Calculations with MACE 0.3.16 at the MACE-MPA-0 level yielded the minimum optical phonon frequency, shear modulus and mean nearest-neighbour distance reported below for 11 crystals that contain germanium.

```
crystal,min. optical phonon at Γ (cm⁻¹),shear modulus (GPa),mean nearest-neighbour distance (Å)
TiTaSi3Ge (C2),128.39,121.6,2.59
MgSc2GeO6 (P2_1/c),108.97,86.5,1.96
ZrTiSiGe (Pm),118.52,84.8,2.58
Si4GeSnC4 (Imm2),93.90,81.5,1.99
Ge3Pb2C5 (C2),86.25,72.5,2.04
NiRuGe2 (Pmc2_1),96.52,70.7,2.43
Ti3CoPd2Ge3 (Amm2),79.83,65.0,2.49
Ti3Pd2PtGe3 (Amm2),68.55,60.7,2.57
SiGe4Sn (P2_1),67.03,34.8,2.47
HfCu2GeO4 (P-3m1),-44.28,31.6,1.92
LiAuGe (P6_3/mmc),36.23,23.3,2.70
```

The shear modulus is highest for TiTaSi3Ge (121.6 GPa) and lowest for LiAuGe (23.3 GPa). In general, a higher minimum optical phonon frequency goes along with a higher shear modulus in this set. This trend does not hold for every pair, however. Of ZrTiSiGe and MgSc2GeO6, ZrTiSiGe has the higher minimum optical phonon frequency (118.52 cm⁻¹ against 108.97 cm⁻¹), yet its shear modulus (84.8 GPa) is lower than that of MgSc2GeO6 (86.5 GPa).

Imaginary phonon frequencies are reported in the table as negative numbers. Where they occur, the structure is not dynamically stable in the form considered.